Data set on crystals of three elements: minimum direct gaps

For 6 crystals of three elements, the minimum direct gaps were computed with HSE06 using VASP 6.6.1, and the results are collected in the following table. Prior to these calculations, the structures had been relaxed using PBEsol. The column of mean atomic mass is given for reference and follows from the formula alone.

| crystal | mean atomic mass (u) | minimum direct gap (eV) |
|---|---|---|
| Zr3GeO8 (P-4m2) | 39.52 | 2.5 |
| LiNbCl6 (R-3) | 39.07 | 3.2 |
| CaBrCl (P2/m) | 51.81 | 6.3 |
| HfSiO4 (I-4m2) | 45.10 | 5.6 |
| LaAlO3 (I4/mcm) | 42.78 | 5.1 |
| LiTaO3 (R-3c) | 47.18 | 4.8 |

The smallest minimum direct gap was calculated for Zr3GeO8, 2.5 eV, whereas CaBrCl reaches the largest minimum direct gap in the set, 6.3 eV. The mean atomic masses roughly follow the minimum direct gaps, with the higher mean atomic masses found mostly among the crystals of larger minimum direct gap. This does not hold for LiNbCl6 compared with Zr3GeO8. With a larger minimum direct gap, 3.2 eV versus 2.5 eV, LiNbCl6 nonetheless has a lower mean atomic mass, 39.07 u versus 39.52 u.